## Work function and density of states near the Fermi level across films that contain silicon

The table lists the work function and density of states near the Fermi level of 9 films that contain silicon. All values were calculated with LDA in Quantum ESPRESSO 7.5. The structures come from an earlier relaxation with PBEsol.

| crystal | crystal structure | film | work function (eV) | DOS within 0.2 eV of the Fermi level (states/eV per atom) |
|---|---|---|---|---|
| NbWSi2As2(100) | – | 8 Å, As at the surface | 4.95 | 0.52 |
| CoNiSi2(100) | P2_1 | 13.2 Å | 5.19 | 0.34 |
| NbWSi4(100) | – | 8 Å, Si at the surface | 4.43 | 0.58 |
| NbWSi2Ge2(100) | – | 12 Å, Ge at the surface | 4.45 | 0.57 |
| Ti2SiGe3(100) | C2 | 8.6 Å | 4.47 | 0.53 |
| ZrSi2(110) | Cmcm | 7.1 Å | 3.40 | 0.42 |
| NbSi2(0001) | P6_222 | 6.6 Å | 4.31 | 0.90 |
| CoNiSi(001) | Pnma | 10.5 Å | 4.95 | 0.93 |
| LaTiSi2(100) | Pmn2_1 | 9.3 Å | 3.44 | 0.77 |

There is no obvious link between the density of states near the Fermi level and the work function here. The highest density of states near the Fermi level belongs to CoNiSi(001) (0.93 states/eV per atom), the lowest density of states near the Fermi level to CoNiSi2(100) (0.34 states/eV per atom).